**Single layers compared by electron affinity, ionisation energy and minimum direct gap**

Below are 11 single layers with their electron affinity, ionisation energy and minimum direct gap, all computed with PBEsol+D3 using GPAW. Relaxation of the structures had been done earlier, with r2SCAN+D3(BJ).

| crystal | electron affinity (eV) | ionisation energy (eV) | minimum direct gap (eV) |
|---|---|---|---|
| In2Te5 | 3.9 | 5.00 | 1.3 |
| As2Se3 | 4.5 | 5.07 | 0.8 |
| AlHO2 | 0.5 | 5.52 | 5.0 |
| Sn3TeSe8 | 5.0 | 5.54 | 1.1 |
| GeSn2Se6 | 5.3 | 5.72 | 0.4 |
| PbI2 | 3.6 | 6.17 | 2.8 |
| Cd2I3Cl | 3.9 | 6.26 | 2.4 |
| BiBrO | 4.9 | 7.13 | 2.8 |
| Cd3Br4Cl2 | 4.0 | 7.36 | 3.4 |
| ZnGeCl6 | 4.8 | 7.45 | 2.6 |
| MgCl2 | 2.2 | 8.55 | 6.3 |

Crystals with a larger electron affinity tend to have a smaller minimum direct gap. The tendency fails for BiBrO compared with In2Te5. Its electron affinity is larger (4.9 eV against 3.9 eV), but its minimum direct gap is larger (2.8 eV against 1.3 eV). Of all entries, MgCl2 reaches the largest minimum direct gap, 6.3 eV, while GeSn2Se6 has the smallest minimum direct gap, 0.4 eV. If the table is split, the 3 crystals that contain selenium come to a mean minimum direct gap of 0.8 eV, the rest to 3.3 eV.